## Computed density, volume per atom and minimum direct gap for crystals of three elements

The density, volume per atom and minimum direct gap of 11 crystals of three elements are listed in the table below. All values were calculated at the revPBE level with SIESTA.

| crystal | structure | density (g/cm³) | volume per atom (Å³) | minimum direct gap (eV) |
|---|---|---|---|---|
| SiGeO4 | F-43m | 2.29 | 19.874 | 3.558 |
| Ga2AsP | P3m1 | 4.40 | 23.148 | 0.634 |
| Hf3SnO8 | I-42m | 9.22 | 11.739 | 3.342 |
| Al2SbAs | P-4m2 | 3.81 | 27.323 | 0.790 |
| Zr2SN2 | Immm | 4.61 | 17.488 | 1.635 |
| BaTiO3 | Amm2 | 5.58 | 13.875 | 3.082 |
| CaSnF6 | R-3 | 3.21 | 17.640 | 4.957 |
| Al5As2P3 | I-4m2 | 2.79 | 22.442 | 1.661 |
| Zr3HfO8 | R-3m | 7.08 | 11.345 | 3.639 |
| CsClO4 | F-43m | 2.78 | 23.169 | 5.253 |
| ZrHfO4 | I4_1/a | 7.91 | 11.669 | 4.290 |

The largest volume per atom in the table is found for Al2SbAs (27.323 Å³), and the smallest for Zr3HfO8 (11.345 Å³). On the whole, crystals with a larger volume per atom are found to have a lower density.

Contrary to this tendency, Al2SbAs has a larger volume per atom than SiGeO4 (27.323 Å³ against 19.874 Å³), while its density is higher (3.81 g/cm³ against 2.29 g/cm³). Despite its larger volume per atom, Al2SbAs is denser than SiGeO4 because its atoms are heavier on average, with a mean atomic mass of 62.66 u against 27.45 u. As the density is the mean atomic mass divided by the volume per atom, this fully accounts for the result. The 3 crystals that contain hafnium have a mean volume per atom of 11.584 Å³, compared with 20.620 Å³ for the others.